**Results for crystals that contain chromium: Young's modulus and density**

The following table presents the Young's modulus and density of 6 crystals that contain chromium, as calculated with PBEsol using VASP.

```
crystal          Young's modulus (GPa)  density (g/cm³)
CrMoN2 (P-3m1)                   617.2             8.24
TiCr2WC2 (P4mm)                  425.6             9.34
CrW3 (Fm-3m)                     372.1            17.07
TiCrH (Amm2)                     193.7             5.73
NaCrS2 (P-3m1)                    96.5             3.30
Cs2CrF6 (Fm-3m)                   15.4             4.11
```

The values of the density span the interval between 3.30 g/cm³, found for NaCrS2, and 17.07 g/cm³, found for CrW3. The table shows a tendency for the density to increase along with the Young's modulus, such that crystals with a higher Young's modulus mostly have a higher density. CrMoN2 and CrW3 do not follow the tendency. The Young's modulus is 617.2 GPa for CrMoN2 and 372.1 GPa for CrW3, so higher for CrMoN2, while the density of CrMoN2 (8.24 g/cm³) is lower than that of CrW3 (17.07 g/cm³).